Comparison of crystals of space group Pm-3m by minimum optical phonon frequency and mean nearest-neighbour distance

The table below lists the minimum optical phonon frequency and mean nearest-neighbour distance of 10 crystals of space group Pm-3m. All values were calculated with PET-OMat-S in UPET 0.3.1.

| crystal | min. optical phonon at Γ (cm⁻¹) | mean nearest-neighbour distance (Å) |
|---|---|---|
| Mn3ZnN | 182.2 | 2.0566 |
| Mg3H3N | 178.3 | 2.1101 |
| Al3RhN | 78.6 | 2.1396 |
| Al3InN4 | 168.1 | 2.1399 |
| ZnRu3N | 51.9 | 2.1670 |
| HgIr3N | -118.2 | 2.2559 |
| Mg3CdS4 | 72.5 | 2.6566 |
| Na8SeS3 | 94.8 | 2.8656 |
| Mg3ZnTe4 | -47.3 | 2.9680 |
| Ca3BiAs | -34.5 | 2.9940 |

Crystals with a higher minimum optical phonon frequency tend to have a smaller mean nearest-neighbour distance, though the trend has exceptions. The trend does not hold for Na8SeS3 compared with ZnRu3N. Although Na8SeS3 has the higher minimum optical phonon frequency, 94.8 cm⁻¹ against 51.9 cm⁻¹, its mean nearest-neighbour distance of 2.8656 Å is larger than the 2.1670 Å of ZnRu3N. The largest mean nearest-neighbour distance in the table belongs to Ca3BiAs, at 2.9940 Å. At the other end, Mn3ZnN has the smallest mean nearest-neighbour distance, at 2.0566 Å. Negative values in this phonon table are how imaginary frequencies are listed. If one appears, the crystal is not stable in the structure given here.